All 7 films with (11-20) faces in the table were calculated in GPAW with PBE, and the work function, surface energy, maximum atomic spin moment and density of states near the Fermi level given are the resulting values.

| crystal | crystal structure | film | work function (eV) | surface energy (J/m²) | max. spin moment of an atom (μB) | DOS within 0.2 eV of the Fermi level (states/eV per atom) |
|---|---|---|---|---|---|---|
| MnCrTe2(11-20) | R3m | 4.4 Å | 4.54 | 0.27 | 4.10 | 0.59 |
| MnFeSe2(11-20) | P-3m1 | 5.7 Å | 4.68 | 0.61 | 3.66 | 0.87 |
| FeNi(11-20) | R-3m | 6.3 Å | 4.24 | 2.21 | 2.92 | 1.07 |
| TaFeN2(11-20) | P-6m2 | 5.9 Å | 3.84 | 1.39 | 2.12 | 0.70 |
| CoAg(11-20) | R-3m | 9.5 Å | 4.21 | 1.04 | 1.88 | 1.07 |
| CoIr(11-20) | R-3m | 5.3 Å | 4.84 | 2.63 | 1.82 | 1.53 |
| NiPt(11-20) | R-3m | 6.8 Å | 4.79 | 1.97 | 0.92 | 1.56 |

The density of states near the Fermi level and the maximum atomic spin moment run roughly against each other in this table, in that a higher density of states near the Fermi level usually comes with a smaller maximum atomic spin moment. Comparing MnFeSe2(11-20) and TaFeN2(11-20) shows an exception. The density of states near the Fermi level is higher for MnFeSe2(11-20) (0.87 states/eV per atom) than for TaFeN2(11-20) (0.70 states/eV per atom). The maximum atomic spin moment, however, is larger for MnFeSe2(11-20) (3.66 μB) than for TaFeN2(11-20) (2.12 μB). The maximum atomic spin moment ranges from 0.92 μB for NiPt(11-20) up to 4.10 μB for MnCrTe2(11-20).